**Minimum optical phonon frequency and lattice parameter a calculated for crystals with the Heusler structure**

The 19 crystals with the Heusler structure in the table below were treated with PBEsol in VASP, and their calculated minimum optical phonon frequency and lattice parameter a are listed.

```
crystal  min. optical phonon at Γ (cm⁻¹)   a (Å)
VAlCo2                             229.1  5.6838
Ta2RuRe                            154.8  6.3111
TiGaCu2                            151.2  5.9398
AlNiRu2                            148.3  5.8617
TiAlCu2                            146.0  5.9603
GaCoRe2                            143.9  5.9460
Al2NiCu                            142.6  5.8082
MgIr2Ge                            142.0  6.0813
TiInCu2                            137.5  6.1654
Al2CuRh                            136.0  5.9420
Li2CdSi                            126.4  6.2569
LiHfPd2                            123.8  6.2944
TaNbAl2                            107.8  6.3964
NiAg2Sn                            107.2  6.3905
PaInRu2                            100.0  6.6032
BePt2Si                             89.7  5.8806
Ac2ZnPb                             81.4  7.9718
YTlAu2                              70.0  6.9571
YPt2Sn                              42.2  6.7281
```

Crystals with a higher minimum optical phonon frequency generally have a smaller lattice parameter a. The comparison of Ta2RuRe with BePt2Si runs counter to this trend. Although Ta2RuRe has the higher minimum optical phonon frequency of the two (154.8 cm⁻¹ against 89.7 cm⁻¹), its lattice parameter a is larger (6.3111 Å against 5.8806 Å). The mean minimum optical phonon frequency is 151.6 cm⁻¹ for the 6 crystals that contain aluminium and 113.1 cm⁻¹ for those that do not.